Table entries give the minimum direct gap, mean nearest-neighbour distance and surface energy for 6 films that contain magnesium. These values come from PBE+D3 calculations carried out in SIESTA.

```
crystal            crystal structure    film  minimum direct gap (eV)  mean nearest-neighbour distance (Å)  surface energy (J/m²)
MgZnSe2(11-20)                   R3m   6.2 Å                      2.4                                 2.48                    0.7
MgO(001)                   rock salt  16.8 Å                      4.0                                 2.12                    1.4
MgZn3CdSe5(11-20)                R3m   6.1 Å                      2.2                                 2.48                    0.6
Mg2Zn3Te5(010)                   R3m   4.4 Å                      2.8                                 2.67                    0.4
MgPbO2(100)                   P4/nmm   6.4 Å                      1.4                                 2.10                    1.0
MgZnTe2(11-20)                  P3m1   4.4 Å                      3.1                                 2.67                    0.4
```

The surface energy and the mean nearest-neighbour distance tend to move in opposite directions. MgO(001) and MgPbO2(100) run against this tendency. MgO(001) has the higher surface energy (1.4 J/m² against 1.0 J/m²), yet its mean nearest-neighbour distance is larger (2.12 Å against 2.10 Å).